Using MACE-MPA-0 as implemented in MACE, the substitution energy, distance to the site's neighbours and change in volume per atom of 6 niobium-doped crystals that contain ruthenium were calculated. The results are shown below.

| crystal | crystal structure | defect | substitution energy (eV) | mean distance to neighbours (Å) | change in volume (%) |
|---|---|---|---|---|---|
| Ta4Ru3W | I4/mmm | Nb-doped, cell of 32 atoms | 0.230 | 2.772 | 0.109 |
| ScRu | CsCl type | Nb-doped, cell of 32 atoms | -0.686 | 2.715 | -0.315 |
| TaRu | R-3m | Nb-doped, cell of 32 atoms | 0.050 | 2.859 | -0.020 |
| TaAlRu2 | P4/mmm | Nb-doped, cell of 32 atoms | 0.403 | 2.705 | 0.085 |
| Ir3RuO8 | Cmmm | Nb-doped, cell of 24 atoms | -4.892 | 2.018 | 1.439 |
| RuO2 | P4_2/mnm | Nb-doped, cell of 24 atoms | -4.192 | 2.023 | 1.498 |

In general, the distance to the site's neighbours tends to be smaller where the change in volume per atom is larger, though not in every case. Not every pair follows the pattern. For Nb-doped Ta4Ru3W and Nb-doped ScRu, the changes in volume per atom are 0.109 % and -0.315 %, so Nb-doped Ta4Ru3W has the larger change in volume per atom, yet the distances to the site's neighbours are 2.772 Å and 2.715 Å, and the distance to the site's neighbours of Nb-doped Ta4Ru3W is the larger one. At 2.859 Å, the distance to the site's neighbours of Nb-doped TaRu is the largest listed here. The smallest value, 2.018 Å, is that of Nb-doped Ir3RuO8.

Defect energies are for neutral defects, with atoms exchanged with the pure elements.